Films with (110) faces that contain hydrogen: computed minimum direct gap and ionisation energy

The minimum direct gap and ionisation energy given below were computed for 8 films with (110) faces that contain hydrogen at the PBE level, with Quantum ESPRESSO 7.5 used for all runs.

| crystal | crystal structure | film | minimum direct gap (eV) | ionisation energy (eV) |
|---|---|---|---|---|
| GeSnH(110) | – | 9 Å, H-capped, H at the surface | 0.556 | 4.52 |
| CaHF(110) | half-Heusler | 5.8 Å | 4.140 | 4.65 |
| K2SiHF5(110) | – | 12 Å, H at the surface | 4.739 | 5.87 |
| LaH3(110) | Fm-3m | 5.9 Å | 1.073 | 2.66 |
| SrCa2H2F4(110) | – | 10 Å, H at the surface | 4.533 | 5.80 |
| RbNaHI(110) | P4mm | 9.2 Å | 3.291 | 4.57 |
| AlHO2(110) | Pnma | 6.9 Å | 3.449 | 5.94 |
| CsH(110) | CsCl type | 21.8 Å | 2.695 | 2.88 |

- The largest minimum direct gap in the table is found for K2SiHF5(110) (4.739 eV), and the smallest minimum direct gap for GeSnH(110) (0.556 eV).
- A higher ionisation energy mostly goes together with a larger minimum direct gap in this table.
- An exception is found for AlHO2(110) and SrCa2H2F4(110): AlHO2(110) has the higher ionisation energy of the two (5.94 eV against 5.80 eV), yet its minimum direct gap is smaller (3.449 eV against 4.533 eV).
- Although the ionisation energy is nearly equal for GeSnH(110) (4.52 eV) and RbNaHI(110) (4.57 eV), their minimum direct gap differs clearly: 0.556 eV against 3.291 eV.
- When only the 3 crystals that contain fluorine are considered, the mean minimum direct gap is 4.471 eV. The rest average 2.213 eV.